All values in the table were calculated with PBE0@PBE in GPAW and give the electron affinity, ionisation energy and band gap of 8 films that contain aluminium. The structures had been relaxed with PBEsol before these calculations.

| crystal | crystal structure | film | electron affinity (eV) | ionisation energy (eV) | band gap (eV) |
|---|---|---|---|---|---|
| AlGa2Sb3(010) | Imm2 | 19.5 Å | 3.508 | 5.2 | 1.7 |
| Al4AsP3(010) | Cm | 9.8 Å | 4.177 | 6.4 | 2.2 |
| AlIn2Sb3(11-20) | P3m1 | 4.5 Å | 3.133 | 5.5 | 2.4 |
| AlBAs2(11-20) | R3m | 3.7 Å | 3.352 | 6.3 | 2.9 |
| AlN(110) | rock salt | 11.5 Å | 2.754 | 5.9 | 3.1 |
| AlP(10-10) | wurtzite | 6.7 Å | 3.366 | 6.6 | 3.2 |
| Li4TaAlO6(010) | Amm2 | 10.3 Å | 0.833 | 6.8 | 5.9 |
| CaLiAlF6(11-20) | P312 | 7.5 Å | 1.492 | 10.7 | 9.2 |

Of all entries, CaLiAlF6(11-20) has the largest band gap and AlGa2Sb3(010) the smallest band gap, with 9.2 eV and 1.7 eV. As a tendency, a higher ionisation energy is found together with a larger band gap. One exception is AlN(110), whose band gap (3.1 eV) is larger than that of Al4AsP3(010) (2.2 eV) while its ionisation energy (5.9 eV) is lower than that of Al4AsP3(010) (6.4 eV).